Computed band gap, density, lattice parameter a and lattice parameter b for a set of crystals of space group Pmn2_1

The entries of the following table give the band gap, density, lattice parameter a and lattice parameter b of 7 crystals of space group Pmn2_1, as computed with RPBE in SIESTA.

```
crystal  band gap (eV)  density (g/cm³)  a (Å)  b (Å)
InNi2Sb          0.000             8.37  3.922   6.21
ZrNiGe2          0.000             7.13  4.014   6.17
TaVO5            1.714             5.42  3.768   4.05
TiWO5            1.349             5.29  3.824   4.01
TaNbO5           2.158             5.80  3.869   3.99
HfWO5            1.038             7.07  3.875   3.98
WSnO5            1.171             6.02  3.822   3.92
```

The two ends of the range in density are marked by InNi2Sb, with 8.37 g/cm³, and by TiWO5, with 5.29 g/cm³. The band gap and the density broadly move in opposite directions. Where the band gap is larger, the density is usually lower. The trend does not hold for every pair. For TaNbO5 the band gap is 2.158 eV, larger than the 1.349 eV of TiWO5, but the density of TaNbO5 is 5.80 g/cm³, which is higher than the 5.29 g/cm³ found for TiWO5.